## Gap between filled and empty levels and maximum atomic spin moment of point defects in crystals that contain oxygen

For 9 point defects in crystals that contain oxygen, the gap between filled and empty levels and maximum atomic spin moment were calculated with PBEsol+U using VASP, and the results are collected in the table below. Each crystal structure was first relaxed with r2SCAN, and the calculations were then performed on the relaxed structures.

| crystal | crystal structure | defect | gap between filled and empty levels (eV) | max. spin moment of an atom (μB) |
|---|---|---|---|---|
| GeO2 | Pbcn | B-doped, cell of 24 atoms | 0.228 | 0.41 |
| SrTiO3 | cubic perovskite | In-doped, cell of 40 atoms | 0.024 | 0.44 |
| ScVO4 | I4_1/a | Cd-doped, cell of 24 atoms | 0.763 | 0.56 |
| TiO2 | I4_1/amd | Rh-doped, cell of 30 atoms | 0.000 | 0.59 |
| LiNbO3 | R3c | Zn-doped, cell of 40 atoms | 0.076 | 0.64 |
| PbTiO3 | P4mm | V-doped, cell of 40 atoms | 2.043 | 1.00 |
| MgNiO3 | R-3 | H interstitial, cell of 41 atoms | 1.212 | 1.05 |
| Cu2O | Pn-3m | Cr-doped, cell of 24 atoms | 0.000 | 3.94 |
| Li4Nb3Mn3Te2O16 | Cm | Mn-on-Li antisite (site 4 of 4), cell of 28 atoms | 0.113 | 4.60 |

Knowing the maximum atomic spin moment of a crystal in this table tells us little about its gap between filled and empty levels. The maximum atomic spin moment ranges from 0.41 μB for B-doped GeO2 to 4.60 μB for the Mn-on-Li antisite in Li4Nb3Mn3Te2O16.